Computed Fermi velocity and density of states near the Fermi level for a set of crystals of two elements

Listed here are 7 crystals of two elements together with their Fermi velocity and density of states near the Fermi level, as calculated in FLEUR MaX-R8.1 at the LDA (VWN)+SOC level. These calculations start from structures that had already been relaxed with PBEsol. Mean atomic masses are taken from the chemical formula rather than from the calculations.

| crystal | structure | mean Fermi velocity (×10⁵ m/s) | DOS within 0.2 eV of the Fermi level (states/eV per atom) | mean atomic mass (u) |
|---|---|---|---|---|
| WN | WC type | 6.685 | 0.52 | 98.9 |
| In2Au | antifluorite | 10.901 | 0.35 | 142.2 |
| NbB2 | P6/mmm | 8.189 | 0.34 | 38.2 |
| LiBi | P4/mmm | 11.316 | 0.33 | 108.0 |
| InAu2 | I4/mmm | 10.948 | 0.33 | 169.6 |
| Ga2Au | antifluorite | 10.666 | 0.31 | 112.1 |
| Al2Au | antifluorite | 10.282 | 0.30 | 83.6 |

Crystals with a higher mean atomic mass generally have a higher Fermi velocity as well, though not without exception. The tendency does not hold for In2Au and LiBi. Although In2Au has a higher mean atomic mass (142.2 u, against 108.0 u for LiBi), its Fermi velocity of 10.901 ×10⁵ m/s is lower than the 11.316 ×10⁵ m/s of LiBi.